Listed below are the mean nearest-neighbour distance, bulk modulus, Young's modulus and density of 8 crystals that contain arsenic. All values were obtained from PET-OMat-S calculations in UPET.

```
crystal	structure	mean nearest-neighbour distance (Å)	bulk modulus (GPa)	Young's modulus (GPa)	density (g/cm³)
Na3As2PH18	P-3m1	1.696	19.41	19.1	2.0
Li2Mg2BiAs	Pmm2	2.749	41.58	63.6	4.7
Al3In2Sb3As2	Cm	2.622	48.74	66.2	4.6
Li4Fe4SbAsP2	I4mm	2.413	59.08	82.8	4.8
GaIn2As2N	Cm	2.234	67.90	86.3	5.7
Ca3Ag3AsP2	P3	2.793	63.75	96.0	5.2
Nb4SbAsN2	Pc	2.277	161.79	162.0	7.8
Nb3Si4As2	C222	2.593	158.14	262.8	6.5
```

Nb4SbAsN2 has the highest bulk modulus of all entries, 161.79 GPa, while Na3As2PH18 has the lowest bulk modulus, 19.41 GPa. A higher density is mostly accompanied by a higher bulk modulus in this table. Although the density of Li2Mg2BiAs (4.7 g/cm³) is higher than that of Al3In2Sb3As2 (4.6 g/cm³), the bulk modulus of Li2Mg2BiAs (41.58 GPa) is lower than that of Al3In2Sb3As2 (48.74 GPa). For the 3 crystals that contain phosphorus, the mean bulk modulus is 47.41 GPa. For the remaining crystals it is 95.63 GPa.

The calculations give no information on the synthesizability of all of these crystals. Several exist only as computed structures.